The density, minimum optical phonon frequency, Young's modulus and Poisson's ratio shown here were calculated for 20 crystals of space group Cm with LAMMPS at the Stillinger-Weber level.

| crystal | density (g/cm³) | min. optical phonon at Γ (cm⁻¹) | Young's modulus (GPa) | Poisson's ratio |
|---|---|---|---|---|
| Hg5Te4Se | 8.130 | 41 | 41 | 0.35 |
| Hg5Te3Se2 | 8.168 | 42 | 43 | 0.34 |
| ZnCdHg4Te6 | 7.364 | 42 | 44 | 0.34 |
| Zn5HgTe6 | 6.128 | 53 | 52 | 0.33 |
| Zn3Cd5Te8 | 5.812 | 37 | 53 | 0.31 |
| Hg4Se3S | 8.132 | 47 | 54 | 0.34 |
| ZnCd2Te3 | 5.819 | 46 | 54 | 0.31 |
| Cd5HgTe5S | 6.144 | 45 | 54 | 0.30 |
| Hg4TeS3 | 7.890 | 46 | 55 | 0.35 |
| Cd6Te5Se | 5.858 | 56 | 55 | 0.29 |
| ZnCd6Te6Se | 5.839 | 48 | 55 | 0.30 |
| ZnCdHg4Se6 | 7.422 | 52 | 59 | 0.32 |
| Zn2Hg3Se2S3 | 6.827 | 51 | 60 | 0.35 |
| Hg5SeS4 | 7.821 | 53 | 62 | 0.34 |
| HgCdSe2 | 7.005 | 53 | 64 | 0.30 |
| Zn2CdTe2Se | 5.696 | 70 | 66 | 0.31 |
| Zn2Cd3HgSe6 | 6.075 | 56 | 74 | 0.29 |
| Zn2Cd3TeSe4 | 5.656 | 72 | 75 | 0.28 |
| Zn3Cd5S8 | 4.613 | 61 | 88 | 0.28 |
| Zn4TeS3 | 4.538 | 83 | 89 | 0.33 |

Minimum optical phonon frequency and Young's modulus mostly change together, with higher minimum optical phonon frequencies going along with higher Young's moduli. Compare Zn5HgTe6 and Hg4TeS3. With 53 cm⁻¹, the minimum optical phonon frequency of Zn5HgTe6 is higher than the 46 cm⁻¹ of Hg4TeS3, yet its Young's modulus, 52 GPa, is lower than 55 GPa.

A further case is Cd6Te5Se against Zn2Hg3Se2S3. Although Cd6Te5Se has the higher minimum optical phonon frequency (56 cm⁻¹ versus 51 cm⁻¹), its Young's modulus is lower, at 55 GPa compared with 60 GPa for Zn2Hg3Se2S3. The highest Young's modulus belongs to Zn4TeS3 with 89 GPa, the lowest Young's modulus to Hg5Te4Se with 41 GPa.